**A look at transverse speed of sound, shear modulus, Poisson's ratio and mean nearest-neighbour distance in crystals of space group Cmcm**

Collected below are 9 crystals of space group Cmcm and their transverse speed of sound, shear modulus, Poisson's ratio and mean nearest-neighbour distance, each value the result of a PET-OMAD-S calculation in UPET.

```
crystal  transverse speed of sound (km/s)  shear modulus (GPa)  Poisson's ratio  mean nearest-neighbour distance (Å)
LaPt                                 0.79                 6.93           0.4609                                 2.98
NbGe2                                2.49                50.48           0.3327                                 2.63
Mg2Cd                                2.01                17.33           0.3208                                 3.03
K2AuBi                               1.07                 6.74           0.3143                                 3.12
BaPb                                 1.26                11.32           0.2802                                 3.37
K2AgP                                2.01                13.30           0.2619                                 2.87
HfSi2                                3.33                90.48           0.2220                                 2.55
ZrSi2                                4.33                93.71           0.2028                                 2.57
TiSi2                                4.90                99.31           0.2003                                 2.49
```

Looking at mean nearest-neighbour distance alone, BaPb leads with 3.37 Å, and TiSi2 trails with 2.49 Å. Where the mean nearest-neighbour distance is larger, the shear modulus is mostly lower. Mg2Cd and LaPt go against this tendency. Mg2Cd has the larger mean nearest-neighbour distance (3.03 Å against 2.98 Å), yet its shear modulus is higher than that of LaPt: 17.33 GPa compared with 6.93 GPa. Along TiSi2 2.49 Å, ZrSi2 2.57 Å, HfSi2 2.55 Å, with a single element moving down its group, the mean nearest-neighbour distance shifts back and forth rather than in one direction.